**Crystals of space group R3m compared by density, volume per atom and formation energy**

This table summarises the density, volume per atom and formation energy of 10 crystals of space group R3m. The values are not measured but were calculated with MACE-MPA-0 in MACE 0.3.16. The mean atomic mass given in the table is not a result of the calculations but follows directly from the formula.

<table>
<tr><th>crystal</th><th>density (g/cm³)</th><th>mean atomic mass (u)</th><th>volume per atom (Å³)</th><th>formation energy (eV/atom)</th></tr>
<tr><td>MnFeNiPt</td><td>11.710</td><td>91.1</td><td>12.924</td><td>-0.01</td></tr>
<tr><td>MgCdS2</td><td>3.376</td><td>50.2</td><td>24.698</td><td>-1.03</td></tr>
<tr><td>Mg2HfTiO6</td><td>4.706</td><td>37.1</td><td>13.090</td><td>-2.89</td></tr>
<tr><td>SnPbTeSe</td><td>6.968</td><td>133.1</td><td>31.722</td><td>-0.43</td></tr>
<tr><td>Al2In2As3P</td><td>4.388</td><td>67.4</td><td>25.513</td><td>-0.34</td></tr>
<tr><td>Zn3Hg2Se4S</td><td>6.102</td><td>94.5</td><td>25.722</td><td>-0.50</td></tr>
<tr><td>Pt4Si3Ge</td><td>12.681</td><td>117.2</td><td>15.341</td><td>-0.46</td></tr>
<tr><td>GaCuS2</td><td>4.627</td><td>49.3</td><td>17.711</td><td>-0.42</td></tr>
<tr><td>HfTaCN</td><td>14.046</td><td>96.4</td><td>11.393</td><td>-1.19</td></tr>
<tr><td>MgSnAs2</td><td>4.238</td><td>73.2</td><td>28.689</td><td>-0.27</td></tr>
</table>

The density is highest for HfTaCN, at 14.046 g/cm³, and lowest for MgCdS2, at 3.376 g/cm³. Crystals with a higher mean atomic mass tend, on the whole, to have a higher density as well. One departure concerns MgSnAs2 and Mg2HfTiO6. With a mean atomic mass of 73.2 u, MgSnAs2 exceeds Mg2HfTiO6 (37.1 u), while its density, at 4.238 g/cm³, is lower than that of Mg2HfTiO6, at 4.706 g/cm³. MgSnAs2 has the heavier atoms yet the lower density. This is explained by its volume per atom, 28.689 Å³ as opposed to 13.090 Å³ for Mg2HfTiO6, since density is simply the mean atomic mass over the volume per atom. A similar exception is presented by SnPbTeSe and HfTaCN. Of the two, SnPbTeSe has the higher mean atomic mass (133.1 u and 96.4 u, respectively), while its density of 6.968 g/cm³ is nonetheless lower than the value of 14.046 g/cm³ obtained for HfTaCN. It may appear surprising that SnPbTeSe is less dense than HfTaCN while having heavier atoms. The explanation lies in the volume per atom, which is 31.722 Å³ for SnPbTeSe and 11.393 Å³ for HfTaCN. As density is mass over volume per atom, this difference fully accounts for the result. The mean density is 4.107 g/cm³ among the 3 crystals that contain magnesium and 8.646 g/cm³ among those that do not.